**Calculated effective electron masses of crystals of three elements**

This table gives effective electron masses for 10 crystals of three elements. They were computed in VASP 6.6.1 at the PBE+D3(BJ) level. The crystal structures were relaxed beforehand with PBE. The mean atomic mass is taken from the formula rather than from the calculations.

| crystal | structure | mean atomic mass (u) | electron mass (mₑ) |
|---|---|---|---|
| Cd5Pb3Te8 | Cm | 137.78 | 0.23 |
| Na3BiSe3 | P2_13 | 73.55 | 0.90 |
| Al3In2As5 | C2 | 68.52 | 0.06 |
| Cu7AuO4 | C2/m | 58.82 | 1.40 |
| KCu7O4 | C2/m | 45.66 | 1.12 |
| NaCu7O4 | C2/m | 44.32 | 1.45 |
| LaAlO3 | R-3c | 42.78 | 0.98 |
| AlAsO4 | P3_221 | 27.65 | 0.53 |
| MgSiO3 | C2/m | 20.08 | 0.38 |
| AlNO4 | P3_221 | 17.50 | 0.58 |

Within this table, the effective electron mass does not follow the mean atomic mass in any clear way.